The table below lists the formation energy and band gap of 15 crystals of space group R-3m, all calculated with PBEsol+D3(BJ) in GPAW.

| crystal | formation energy (eV/atom) | band gap (eV) |
|---|---|---|
| LiHF2 | −2.375 | 8.1 |
| NaHF2 | −2.305 | 7.0 |
| Cs2BrCl | −2.101 | 4.7 |
| NaInF4 | −2.619 | 4.2 |
| B6As | −0.166 | 2.6 |
| B6P | −0.287 | 2.4 |
| CsICl2 | −1.454 | 2.0 |
| NaInCl4 | −1.346 | 1.9 |
| NaInS2 | −1.057 | 1.8 |
| AgHF2 | −1.192 | 1.4 |
| LiICl2 | −0.962 | 1.4 |
| NaInSe2 | −0.821 | 1.0 |
| MgPbS2 | −1.088 | 0.5 |
| CaSi2 | −0.461 | 0.0 |
| NaInH4 | 0.170 | 0.0 |

Taking only the 4 crystals that contain fluorine gives a mean band gap of 5.2 eV. The rest of the table gives 1.7 eV. On the whole, crystals with a higher formation energy have a smaller band gap. The tendency is not without exceptions. B6As goes against this: its formation energy is higher than that of MgPbS2 (−0.166 eV/atom against −1.088 eV/atom), yet its band gap is larger (2.6 eV against 0.5 eV). Likewise for B6P and AgHF2, where B6P has the higher formation energy of the two at −0.287 eV/atom (against −1.192 eV/atom for AgHF2) but a band gap of 2.4 eV, which is larger than the 1.4 eV found for AgHF2.